Crystals of four elements: shear modulus and maximum zone-centre phonon frequency without LO shift

Below are 12 crystals of four elements with their shear modulus and maximum zone-centre phonon frequency without LO shift, each calculated with PET-OMat-S using UPET.

```
crystal,shear modulus (GPa),"max. phonon at Γ, no LO shift (cm⁻¹)"
BaScSiH (P-6m2),25.79,746
KEuZn5Pd5 (Cmm2),35.87,247
Al2GaNi2Pt (Cmmm),44.08,344
HfTi2VSi4 (Pmmm),47.44,394
TiTa2CrN4 (P3m1),48.62,602
Li2VMn3O8 (C2/m),54.34,648
LuMnCoO4 (R3m),56.44,664
AlFe6AsN2 (I-42m),69.53,601
La2AlGaO6 (P4/mmm),109.79,665
TaNbMoSi6 (P2),132.71,412
WMoSi2Ge2 (C2/m),139.03,372
VW2CN2 (Amm2),206.01,677
```

The highest shear modulus belongs to VW2CN2, the lowest to BaScSiH. Knowing the shear modulus of a crystal in this table says little about its maximum zone-centre phonon frequency without LO shift. Whether every crystal listed can be made is not settled by these calculations. Some are known only on paper.